Calculated density and mean nearest-neighbour distance for 13 crystals that contain titanium are given in the table. The calculations used PET-OMat-S as implemented in UPET.

| crystal | structure | density (g/cm³) | mean nearest-neighbour distance (Å) |
|---|---|---|---|
| Na2Ti3Cl8 | R-3m | 2.56 | 2.578 |
| TiMnAl2O6 | R3 | 4.23 | 1.905 |
| Ca2TiSnO6 | P4/mmm | 4.51 | 2.117 |
| Ti3Al2Mo | P-3m1 | 5.04 | 2.704 |
| TiSiGe | C2/c | 5.43 | 2.591 |
| ZrTiPd2Si4 | Pm | 6.13 | 2.502 |
| HfTi2VO8 | P422 | 6.20 | 1.927 |
| ZrTi3Nb2N6 | P3m1 | 6.64 | 2.167 |
| Ti3Bi4O12 | C2/m | 7.63 | 2.003 |
| ZrHf2TiO8 | I-42m | 7.74 | 1.983 |
| Hf3Ti3Cr2N8 | Immm | 8.97 | 2.111 |
| Ti2Ta5Ru7 | P4/mmm | 12.99 | 2.703 |
| TiW3 | C2/m | 15.45 | 2.724 |

Na2Ti3Cl8 shows the lowest density (2.56 g/cm³), and TiW3 the highest (15.45 g/cm³). In this set of crystals, the mean nearest-neighbour distance and the density do not appear to be related in any clear way. With mean nearest-neighbour distances of 2.704 Å and 2.703 Å, Ti3Al2Mo and Ti2Ta5Ru7 hardly differ in this respect, whereas their densities of 5.04 g/cm³ and 12.99 g/cm³ do.